### Computed distance to the site's neighbours and maximum atomic spin moment for a set of oxygen-doped crystals

The table lists the calculated distance to the site's neighbours and maximum atomic spin moment of 13 oxygen-doped crystals. All values were obtained with PBEsol in VASP.

```
crystal    crystal structure                                                            defect  mean distance to neighbours (Å)  max. spin moment of an atom (μB)
BP                         –                                  O-doped, sheet, cell of 32 atoms                             1.56                              0.05
Li3BN2              I4_1/amd                                         O-doped, cell of 24 atoms                             1.39                              0.11
Mg2SiGeN4                 Pc                                         O-doped, cell of 32 atoms                             2.00                              0.26
AlB5N6                    R3                                         O-doped, cell of 48 atoms                             1.57                              0.32
B6PN5                     R3                                         O-doped, cell of 48 atoms                             1.70                              0.37
CeP                rock salt                                         O-doped, cell of 32 atoms                             2.70                              0.44
LiF                rock salt                                         O-doped, cell of 32 atoms                             2.03                              0.67
MgF2                P4_2/mnm  O-doped, −1% biaxial strain in the (001) plane, cell of 24 atoms                             2.02                              0.71
ScCrC2              P6_3/mmc                                         O-doped, cell of 32 atoms                             2.06                              1.02
Fe3N                  P6_322                                         O-doped, cell of 24 atoms                             1.94                              2.21
CrN                   I4/mmm                                         O-doped, cell of 32 atoms                             2.12                              2.24
MnS                     R-3m                                         O-doped, cell of 28 atoms                             2.24                              4.05
EuF2                fluorite                                         O-doped, cell of 24 atoms                             2.36                              6.61
```

Across the table, the maximum atomic spin moment mostly increases with the distance to the site's neighbours. Compared with O-doped Fe3N, O-doped CeP has a larger distance to the site's neighbours (2.70 Å against 1.94 Å) but a maximum atomic spin moment that is smaller (0.44 μB against 2.21 μB). This pair runs against the tendency. The distance to the site's neighbours ranges from 1.39 Å for O-doped Li3BN2 to 2.70 Å for O-doped CeP.